The table lists the mean nearest-neighbour distance, electronic permittivity and Young's modulus of 14 crystals of space group Cmc2_1, as calculated with PBEsol in VASP.

```
crystal    mean nearest-neighbour distance (Å)  electronic relative permittivity  Young's modulus (GPa)
SiSn2C3                                  1.983                             8.892                  276.9
Mg3TeSe2                                 2.608                             5.094                   36.1
Al2O3                                    1.730                             2.580                  111.3
Al3As2N                                  2.100                             9.342                  129.9
Si2P2O                                   1.889                             7.976                   81.9
Al3As2P                                  2.399                             9.172                  102.1
Si2As2O                                  1.944                             9.225                   68.3
RbKS3                                    2.531                             4.212                   25.2
Mg2CdSeS2                                2.479                             4.954                   44.9
Si2SnC3                                  1.933                             8.210                  346.6
Al3P2N                                   2.067                             8.146                  145.8
Cs2S3                                    2.603                             4.086                   16.8
Li2S3                                    2.253                             5.887                   36.3
Si2N2O                                   1.671                             3.392                  223.3
```

The highest Young's modulus in the table is found for Si2SnC3 (346.6 GPa), the lowest for Cs2S3 (16.8 GPa). Crystals with a larger mean nearest-neighbour distance tend to have a lower Young's modulus. An exception is formed by SiSn2C3 and Al2O3: the mean nearest-neighbour distance of SiSn2C3 (1.983 Å) is larger than that of Al2O3 (1.730 Å), yet its Young's modulus (276.9 GPa) is higher than that of Al2O3 (111.3 GPa). Also inconsistent with the tendency are the values for Al3P2N and Si2P2O. The Young's modulus of Al3P2N is higher (145.8 GPa against 81.9 GPa), even though Al3P2N has the larger mean nearest-neighbour distance (2.067 Å against 1.889 Å). The mean Young's modulus amounts to 199.4 GPa among the 5 crystals that contain silicon and to 72.0 GPa among the rest. Along Si2N2O 223.3 GPa, Si2P2O 81.9 GPa, Si2As2O 68.3 GPa, where only one element changes down a group of the periodic table, the Young's modulus decreases steadily.